**Calculated formation energy and volume per atom of crystals of space group P3m1 that contain carbon**

This table contains 13 crystals of space group P3m1 that contain carbon together with their formation energy and volume per atom. None of the values were taken from elsewhere, since I calculated all of them with r2SCAN in VASP.

```
crystal     formation energy (eV/atom)  volume per atom (Å³)
VWCN                             -0.45                 9.686
Ge4SnC                            0.54                21.115
VWSi2C4                          -0.01                11.157
Zr3Hf3C4                         -0.89                15.474
NbWSi2C4                          0.04                11.857
Nb3Al2W3C4                       -0.28                12.921
TaW2CN2                          -0.52                10.553
Ta2VMoC2                         -0.53                12.776
TaWSi2C4                          0.05                11.933
TiMoC                            -0.56                12.585
TaSiSnC                           0.63                16.954
SiC2                              0.20                 8.891
TiNb3Si2C6                       -0.15                12.757
```

The volume per atom and the formation energy do not seem to be related in any clear way here. Whether all of these crystals can be made is not something calculations of this kind can show, and some are known only on paper.